We report calculated formation energy, volume per atom and density of states near the Fermi level for 6 crystals of space group Pmn2_1. Calculations used AM05 in SIESTA.

```
crystal  formation energy (eV/atom)  volume per atom (Å³)  DOS within 0.2 eV of the Fermi level (states/eV per atom)
CoPtSi2                      -0.664                  13.1                                                       0.23
NiPtSi2                      -0.626                  13.4                                                       0.25
PdPtSi2                      -0.661                  14.6                                                       0.23
TiPtSi2                      -0.658                  15.1                                                       0.35
HfPtSi2                      -0.730                  15.2                                                       0.29
InNi2Sb                      -0.093                  16.1                                                       0.43
```

Crystals with a larger volume per atom tend to have a higher density of states near the Fermi level. For PdPtSi2 and NiPtSi2 the trend does not hold: PdPtSi2 has the larger volume per atom (14.6 Å³, 13.4 Å³ for NiPtSi2), and its density of states near the Fermi level of 0.23 states/eV per atom is lower than the 0.25 states/eV per atom of NiPtSi2. The volume per atom of InNi2Sb, 16.1 Å³, is the maximum of the set. The minimum, 13.1 Å³, belongs to CoPtSi2.